Calculations with WC, run in SIESTA, supply the surface energy, band gap, electron affinity and ionisation energy of the 6 films that contain germanium in the table.

| crystal | crystal structure | film | surface energy (J/m²) | band gap (eV) | electron affinity (eV) | ionisation energy (eV) |
|---|---|---|---|---|---|---|
| GeO2(0001) | P3_121 | 7.5 Å | 0.9 | 2.52 | 5.65 | 8.2 |
| ZnCu2GeSe2S2(110) | Pmn2_1 | 10.0 Å | 0.3 | 1.07 | 4.07 | 5.1 |
| MgGeSb2(11-20) | P3m1 | 4.4 Å | 0.3 | 0.85 | 4.17 | 5.0 |
| Ge4SnTe4S(11-20) | R3m | 8.4 Å | 0.3 | 0.73 | 4.02 | 4.8 |
| GeSnO4(100) | Cmmm | 12.9 Å | 1.2 | 0.45 | 7.44 | 7.9 |
| GeSnTe2(110) | P4/mmm | 6.1 Å | 0.2 | 0.37 | 3.69 | 4.1 |

The band gap ranges from 0.37 eV for GeSnTe2(110) to 2.52 eV for GeO2(0001). Crystals with a larger band gap tend to have a higher ionisation energy as well. One exception involves MgGeSb2(11-20) and GeSnO4(100). Although MgGeSb2(11-20) has the larger band gap, with 0.85 eV against 0.45 eV, its ionisation energy of 5.0 eV is lower than that of GeSnO4(100), 7.9 eV. The 3 crystals that contain tin have a mean band gap of 0.52 eV, the others one of 1.48 eV.